Below are 15 crystals of space group P3m1. For each one, the table gives Poisson's ratio, Debye temperature and elastic constant C33. The values come from PBE calculations in the unnamed plane-wave code.

```
crystal	Poisson's ratio	elastic Debye temperature (K)	C33 (GPa)
WSi3C4	0.2272	735.76	507
NbMo3C2N2	0.2274	762.97	742
Al3GaIn2Sb6	0.2646	233.37	91
Al3NiPt	0.2658	436.16	285
Ga2PN	0.2721	442.89	235
Zn3TeS2	0.2884	286.28	112
In2BSb2P	0.3006	238.16	114
AlRh	0.3222	383.08	328
Zn2Cd4TeS5	0.3353	231.49	94
CdHg2Te2Se	0.3411	142.64	62
MgZn2O3	0.3447	443.63	214
Cd2TeS	0.3507	173.90	72
Hg3TeS2	0.3585	145.07	74
ZnCdO2	0.3832	288.10	180
ZnCuO2	0.3850	351.88	195
```

As a rule, a higher elastic constant C33 comes with a higher Debye temperature. The rule is not strict. Compare AlRh with MgZn2O3. AlRh has the higher elastic constant C33: 328 GPa against 214 GPa. Its Debye temperature is lower, though: 383.08 K against 443.63 K.

NbMo3C2N2 has the highest Debye temperature, at 762.97 K. CdHg2Te2Se has the lowest, at 142.64 K. For the 5 crystals that contain tellurium, the mean Debye temperature comes to 195.88 K. For all other crystals, it comes to 431.60 K. Keep in mind that some of these crystals exist only on paper. The calculations do not show which ones can be made.